Calculated minimum direct gaps, crystals that contain oxygen

Runs in VASP with G0W0@PBEsol gave the minimum direct gaps of the 9 crystals that contain oxygen listed in the table. The crystal structures had been relaxed with PBEsol before these calculations. The mean atomic mass in the table was not calculated in these runs. It follows from the formula.

| crystal | structure | mean atomic mass (u) | minimum direct gap (eV) |
|---|---|---|---|
| LaTaN2O | Fmmm | 73 | 1.42 |
| Ta2O5 | Cmmm | 63 | 4.17 |
| ZrHf2TiO8 | C222 | 52 | 4.91 |
| ZrHfTi2O8 | P-4m2 | 41 | 4.23 |
| ZrHfTi2O8 | Cmm2 | 41 | 4.08 |
| ZrO2 | P2_1/c | 41 | 5.25 |
| YAlO3 | R32 | 33 | 6.30 |
| AlGaO3 | R32 | 29 | 6.50 |
| NaHO | R3m | 13 | 6.39 |

The minimum direct gap was largest for AlGaO3 (6.50 eV) and smallest for LaTaN2O (1.42 eV). A higher mean atomic mass tended to go with a smaller minimum direct gap in this table. One case ran the other way: ZrHf2TiO8, with the higher mean atomic mass (52 u against 41 u for ZrHfTi2O8 (Cmm2)), had a minimum direct gap of 4.91 eV, larger than the 4.08 eV of ZrHfTi2O8 (Cmm2).